This entry covers 14 crystals that contain gallium. Their mean nearest-neighbour distance and band gap were calculated with AM05, using SIESTA. Unlike the other columns, the mean atomic mass follows directly from the formula.

| crystal | mean nearest-neighbour distance (Å) | band gap (eV) | mean atomic mass (u) |
|---|---|---|---|
| Al3GaO6 (Cm) | 1.8098 | 3.65 | 24.7 |
| Ga2O3 (C2/m) | 1.8809 | 2.01 | 37.5 |
| Ga3AlN4 (P3m1) | 1.9306 | 2.34 | 36.5 |
| Sc2GaInO6 (R-3) | 2.0463 | 3.24 | 37.0 |
| Sc2GaInO6 (P-3m1) | 2.0660 | 2.06 | 37.0 |
| Ga3Ni2 (P-3m1) | 2.4134 | 0.00 | 65.3 |
| Al3Ga3Sb2As4 (Cm) | 2.4988 | 0.67 | 69.4 |
| LiGaSi (half-Heusler) | 2.5419 | 0.20 | 34.9 |
| LiGaGe (P6_3mc) | 2.6064 | 0.00 | 49.8 |
| GaAgPtRu (F-43m) | 2.6738 | 0.00 | 118.4 |
| Ga4In (P4/nbm) | 2.7163 | 0.00 | 78.7 |
| Ga4Pb (P4/nbm) | 2.8075 | 0.00 | 97.2 |
| Al3GaTe4 (I-42m) | 2.8165 | 0.00 | 82.6 |
| AlGaIn2Te4 (I222) | 2.8858 | 0.00 | 104.6 |

Where the mean nearest-neighbour distance is larger, the band gap is mostly smaller. Compare Sc2GaInO6 (R-3) with Ga2O3. The mean nearest-neighbour distance of Sc2GaInO6 (R-3) is larger, at 2.0463 Å versus 1.8809 Å. Its band gap, at 3.24 eV versus 2.01 eV, is larger all the same. One more exception comes from LiGaSi and Ga3Ni2. Although the mean nearest-neighbour distance of LiGaSi is larger at 2.5419 Å, compared with 2.4134 Å for Ga3Ni2, the band gap of LiGaSi is larger at 0.20 eV, compared with 0.00 eV for Ga3Ni2. AlGaIn2Te4 has the largest mean nearest-neighbour distance in the table, at 2.8858 Å. Al3GaO6 has the smallest, at 1.8098 Å.